## Mean nearest-neighbour distance, electron affinity, ionisation energy and surface energy for a set of films with (10-10) faces

The table lists mean nearest-neighbour distance, electron affinity, ionisation energy and surface energy for 10 films with (10-10) faces. All values were calculated with PBEsol in Quantum ESPRESSO.

```json
[
  {"crystal": "AlInO3(10-10)", "crystal structure": "P6_3/mmc", "film": "8.5 Å", "mean nearest-neighbour distance (Å)": 1.91, "electron affinity (eV)": 4.36, "ionisation energy (eV)": 5.777, "surface energy (J/m²)": 1.06},
  {"crystal": "GaInO3(10-10)", "crystal structure": "P6_3/mmc", "film": "5.8 Å", "mean nearest-neighbour distance (Å)": 1.96, "electron affinity (eV)": 5.02, "ionisation energy (eV)": 6.383, "surface energy (J/m²)": 0.90},
  {"crystal": "LaScO3(10-10)", "crystal structure": "P6_3/mmc", "film": "6.5 Å", "mean nearest-neighbour distance (Å)": 2.09, "electron affinity (eV)": 2.06, "ionisation energy (eV)": 5.646, "surface energy (J/m²)": 0.71},
  {"crystal": "Ga3As2P(10-10)", "crystal structure": "P6_3mc", "film": "10.2 Å", "mean nearest-neighbour distance (Å)": 2.38, "electron affinity (eV)": 3.98, "ionisation energy (eV)": 4.927, "surface energy (J/m²)": 0.63},
  {"crystal": "ZnS(10-10)", "crystal structure": "wurtzite", "film": "13.1 Å", "mean nearest-neighbour distance (Å)": 2.28, "electron affinity (eV)": 3.74, "ionisation energy (eV)": 5.966, "surface energy (J/m²)": 0.48},
  {"crystal": "BaCa2F6(10-10)", "crystal structure": "P-3m1", "film": "3.5 Å", "mean nearest-neighbour distance (Å)": 2.23, "electron affinity (eV)": 1.96, "ionisation energy (eV)": 7.895, "surface energy (J/m²)": 0.42},
  {"crystal": "CdS(10-10)", "crystal structure": "wurtzite", "film": "14.3 Å", "mean nearest-neighbour distance (Å)": 2.48, "electron affinity (eV)": 4.62, "ionisation energy (eV)": 5.931, "surface energy (J/m²)": 0.39},
  {"crystal": "Cs3BrCl2(10-10)", "crystal structure": "P-3m1", "film": "8.6 Å", "mean nearest-neighbour distance (Å)": 3.22, "electron affinity (eV)": 1.63, "ionisation energy (eV)": 5.169, "surface energy (J/m²)": 0.27},
  {"crystal": "ZnTe(10-10)", "crystal structure": "wurtzite", "film": "3.7 Å", "mean nearest-neighbour distance (Å)": 2.57, "electron affinity (eV)": 3.14, "ionisation energy (eV)": 5.375, "surface energy (J/m²)": 0.27},
  {"crystal": "CsCdBr3(10-10)", "crystal structure": "P6_3/mmc", "film": "6.6 Å", "mean nearest-neighbour distance (Å)": 2.92, "electron affinity (eV)": 2.53, "ionisation energy (eV)": 5.731, "surface energy (J/m²)": 0.08}
]
```

Crystals with a higher surface energy mostly have a smaller mean nearest-neighbour distance. The tendency does not hold for Ga3As2P(10-10) and BaCa2F6(10-10). Ga3As2P(10-10) has a higher surface energy (0.63 J/m² vs. 0.42 J/m²). Its mean nearest-neighbour distance is nonetheless larger (2.38 Å vs. 2.23 Å). For the mean nearest-neighbour distance, AlInO3(10-10) marks the low end of the table and Cs3BrCl2(10-10) the high end.